# The minimum direct gaps of crystals that contain magnesium

For 10 crystals that contain magnesium, the minimum direct gaps were calculated with PBEsol using FLEUR MaX-R8.1, and the results are collected in the table below. Structural relaxation had been carried out beforehand with r2SCAN, and the resulting structures were used without further change. It should be kept in mind that the mean atomic mass follows from the formula and is therefore not an outcome of the calculations.

| crystal | minimum direct gap (eV) | mean atomic mass (u) |
|---|---|---|
| MgGeN2 (I-42d) | 2.63 | 31.2 |
| KMgF3 (cubic perovskite) | 7.48 | 24.1 |
| MgCdSnS3 (P3m1) | 1.11 | 58.6 |
| Mg6Sb3As (R-3m) | 0.20 | 58.6 |
| MgHgTe2 (P3m1) | 0.23 | 120.0 |
| Mg2SeS (P-4m2) | 2.71 | 39.9 |
| MgSiP2 (I-42d) | 1.22 | 28.6 |
| MgZn2CdS4 (P3m1) | 1.56 | 49.5 |
| MgSc2S4 (spinel) | 1.46 | 34.6 |
| NaMgAs (P4/nmm) | 0.99 | 40.7 |

Among these crystals, the minimum direct gap is largest for KMgF3 (7.48 eV) and smallest for Mg6Sb3As (0.20 eV). In most cases, a larger minimum direct gap is accompanied by a lower mean atomic mass. Compared with MgSiP2, Mg2SeS has the larger minimum direct gap (2.71 eV against 1.22 eV) and nevertheless the higher mean atomic mass (39.9 u against 28.6 u), contrary to the tendency.